## Band gap and ionisation energy across films that contain gallium

GPAW calculations with RPBE give the band gap and ionisation energy of the 10 films that contain gallium listed here. Before these calculations, each structure was relaxed with PBEsol.

| crystal | crystal structure | film | band gap (eV) | ionisation energy (eV) |
|---|---|---|---|---|
| GaAlN2(11-20) | P3m1 | 6.3 Å | 2.4 | 5.718 |
| Ga2O3(100) | C2/m | 11.9 Å | 2.2 | 7.021 |
| GaP(110) | zinc blende | 3.8 Å | 2.0 | 5.411 |
| GaN(10-10) | wurtzite | 8.3 Å | 1.8 | 5.533 |
| GaIn2P3(100) | I-4m2 | 4.0 Å | 1.6 | 5.264 |
| ScGaIn2N4(11-20) | – | 7 Å, Ga at the surface | 1.5 | 5.557 |
| GaInTe5(100) | I-4 | 7.9 Å | 1.3 | 5.226 |
| Sc2GaN3(10-10) | P-3m1 | 10.8 Å | 1.1 | 4.147 |
| Ga2Te3(11-20) | R-3m | 8.1 Å | 0.8 | 4.822 |
| GaInAsN(11-20) | P3m1 | 7.2 Å | 0.3 | 4.527 |

Where the ionisation energy is higher, the band gap is usually larger too. An exception is ScGaIn2N4(11-20): its ionisation energy is higher than that of GaP(110) (5.557 eV against 5.411 eV), yet its band gap is smaller (1.5 eV against 2.0 eV).